The table lists maximum zone-centre phonon frequency without LO shift and basal-plane Drude plasma energy for 9 crystals that contain scandium, calculated with PBEsol in the unnamed code.

| crystal | structure | max. phonon at Γ, no LO shift (cm⁻¹) | basal-plane Drude plasma energy (eV) |
|---|---|---|---|
| Sc2PSe | R-3m | 349 | 4.964 |
| ScTi5 | P-62m | 276 | 3.162 |
| Sc2AsS | R-3m | 308 | 4.862 |
| Sc2GeS | R-3m | 304 | 3.225 |
| Sc3N2 | R-3m | 529 | 3.614 |
| Sc2GaC2 | I4/mmm | 694 | 4.345 |
| ScNbC2 | R-3m | 696 | 3.362 |
| Sc2N | I4_1/amd | 481 | 2.513 |
| Sc2AsO | R-3m | 346 | 4.034 |

Sorting the entries by basal-plane Drude plasma energy does not bring the maximum zone-centre phonon frequency without LO shift into any clear order. Across the table, the maximum zone-centre phonon frequency without LO shift ranges from 276 cm⁻¹ for ScTi5 to 696 cm⁻¹ for ScNbC2.